The table below lists the surface energy relative to the bulk and H2 and minimum direct gap of 10 films that contain silicon, all calculated with PBE in Quantum ESPRESSO 7.5.

| crystal | crystal structure | film | surface energy against bulk and H2 (J/m²) | minimum direct gap (eV) |
|---|---|---|---|---|
| SiGeSn2(001) | C2/m | 7.5 Å, H-capped | 0.667 | 0.793 |
| Si7Ge(010) | Cmm2 | 9.5 Å, H-capped | 0.388 | 0.989 |
| Si2Ge3Sn(100) | Pmn2_1 | 6.2 Å, H-capped | 0.257 | 1.507 |
| SiGe5(010) | Imm2 | 6.1 Å, H-capped | 0.318 | 1.514 |
| Si3Ge(001) | Cmcm | 5.9 Å, H-capped | 0.134 | 1.528 |
| SiC(110) | zinc blende | 9.3 Å, H-capped | −0.113 | 2.037 |
| SiGe(11-20) | R-3m | 4.0 Å, H-capped | 0.180 | 2.068 |
| Si2Ge(11-20) | P3m1 | 3.9 Å, H-capped | 0.143 | 2.136 |
| SiGe3(11-20) | P3m1 | 4.0 Å, H-capped | 0.226 | 2.923 |
| Si3Sn(11-20) | P3m1 | 4.1 Å, H-capped | 0.134 | 2.967 |

As a rule, though not without exceptions, the crystals whose surface energy relative to the bulk and H2 is higher are those whose minimum direct gap is smaller. A case that does not fit is that of SiGe3(11-20) and Si3Ge(001). The surface energy relative to the bulk and H2 is 0.226 J/m² for SiGe3(11-20) and 0.134 J/m² for Si3Ge(001), and the minimum direct gap is 2.923 eV and 1.528 eV, so the crystal with the higher surface energy relative to the bulk and H2 here has the larger minimum direct gap. The largest minimum direct gap in the table belongs to Si3Sn(11-20) (2.967 eV), while SiGeSn2(001) has the smallest (0.793 eV).